A look at maximum shift of a host atom and defect formation energy in point defects in crystals that contain tellurium

Each of the 17 point defects in crystals that contain tellurium in this table comes with its maximum shift of a host atom and defect formation energy, as calculated with rev-vdW-DF2 in VASP 6.6.1.

\begin{tabular}{lrrrr}
\hline
crystal & crystal structure & defect & max. shift of a host atom (Å) & defect formation energy (eV) \\
\hline
VFeTe4 & P-6m2 & Te vacancy (next to 3 Fe), cell of 23 atoms & 1.506 & 0.75 \\
Sb6Te7Se2 & C2/m & Sb interstitial, cell of 31 atoms & 1.090 & 1.67 \\
HfWTe2S2 & P-6m2 & S vacancy, cell of 23 atoms & 0.963 & 2.53 \\
NbWTe2Se2 & P-6m2 & Se vacancy, cell of 23 atoms & 0.455 & 2.57 \\
Ga7InTe3Se5 & P3m1 & Te vacancy (site 3 of 3), cell of 47 atoms & 0.450 & 0.50 \\
ZrHfTe2S2 & Pm & S vacancy (next to 2 Hf and 1 Zr), cell of 23 atoms & 0.384 & 4.12 \\
GeBiSbTe4 & R3m & Ge interstitial, cell of 29 atoms & 0.375 & 1.73 \\
HfNbTe4 & P-6m2 & Te-on-Nb antisite, cell of 24 atoms & 0.327 & 1.96 \\
BiSbTe2S & Cm & Sb vacancy (6-fold site), cell of 29 atoms & 0.210 & 2.00 \\
NbWTe4 & P-6m2 & O interstitial, cell of 25 atoms & 0.209 & -0.76 \\
WMo3Te6Se2 & P3m1 & Te vacancy (site 3 of 6), cell of 35 atoms & 0.188 & 2.57 \\
TiMoTe2S2 & P3m1 & Mo-on-Te antisite (next to 3 Mo), cell of 24 atoms & 0.162 & 4.10 \\
SnBiSbTe4 & R3m & Te vacancy (next to 3 Sb), cell of 27 atoms & 0.140 & 1.69 \\
Mo2TeSe2S & P3m1 & Te vacancy, cell of 23 atoms & 0.102 & 1.92 \\
WMoTe2S2 & P-6m2 & S vacancy, cell of 23 atoms & 0.091 & 3.58 \\
WMoTe2Se2 & P3m1 & Te-on-Se antisite (next to 3 W), cell of 24 atoms & 0.054 & 0.73 \\
WMo3Te8 & P-6m2 & W-on-Mo antisite (site 1 of 2), cell of 36 atoms & 0.004 & 0.60 \\
\hline
\end{tabular}

No crystal in the table exceeds the defect formation energy of the S vacancy in ZrHfTe2S2, at 4.12 eV, and none falls below that of the O interstitial in NbWTe4, at -0.76 eV. Whatever the defect formation energy, the maximum shift of a host atom seems to go its own way in this table. With 1.67 eV and 1.69 eV, the Sb interstitial in Sb6Te7Se2 and the Te vacancy in SnBiSbTe4 are almost twins in defect formation energy. Their maximum shift of a host atom is another matter: 1.090 Å for the Sb interstitial in Sb6Te7Se2, 0.140 Å for the Te vacancy in SnBiSbTe4.

These are neutral defects, and any atom added or removed is exchanged with its pure element.